### Overview of the calculated maximum zone-centre phonon frequency without LO shift, transverse speed of sound and shear modulus of crystals of three elements

The table reports maximum zone-centre phonon frequency without LO shift, transverse speed of sound and shear modulus for 9 crystals of three elements. These values were not measured but calculated, with r2SCAN in VASP 6.6.1.

| crystal | structure | max. phonon at Γ, no LO shift (cm⁻¹) | transverse speed of sound (km/s) | shear modulus (GPa) |
|---|---|---|---|---|
| MgSO4 | Cmcm | 1244.1 | 4.362 | 58.13 |
| CdSO4 | Cmcm | 1199.0 | 2.600 | 29.65 |
| CoPdO2 | R-3m | 713.9 | 3.444 | 94.64 |
| In3As2N | I-4m2 | 391.5 | 2.286 | 31.30 |
| AlGaBi2 | P3m1 | 290.0 | 1.936 | 24.93 |
| RuSbAs | Pmn2_1 | 280.4 | 3.409 | 100.04 |
| AlInBi2 | P-4m2 | 272.7 | 1.734 | 19.67 |
| In2SbAs | R3m | 204.2 | 2.104 | 24.60 |
| Hg4Te3Se | P-4m2 | 146.7 | 1.297 | 12.97 |

The highest maximum zone-centre phonon frequency without LO shift in the table is found for MgSO4 (1244.1 cm⁻¹), and the lowest maximum zone-centre phonon frequency without LO shift for Hg4Te3Se (146.7 cm⁻¹). A broad positive relation between maximum zone-centre phonon frequency without LO shift and transverse speed of sound is seen: the crystals with a higher maximum zone-centre phonon frequency without LO shift mostly show a higher transverse speed of sound.

An exception to this tendency is provided by In3As2N and RuSbAs: In3As2N has the higher maximum zone-centre phonon frequency without LO shift of the two (391.5 cm⁻¹ against 280.4 cm⁻¹), yet its transverse speed of sound (2.286 km/s) is lower than that of RuSbAs (3.409 km/s). The 3 crystals that contain oxygen have a mean maximum zone-centre phonon frequency without LO shift of 1052.3 cm⁻¹, compared with 264.2 cm⁻¹ for the remaining crystals.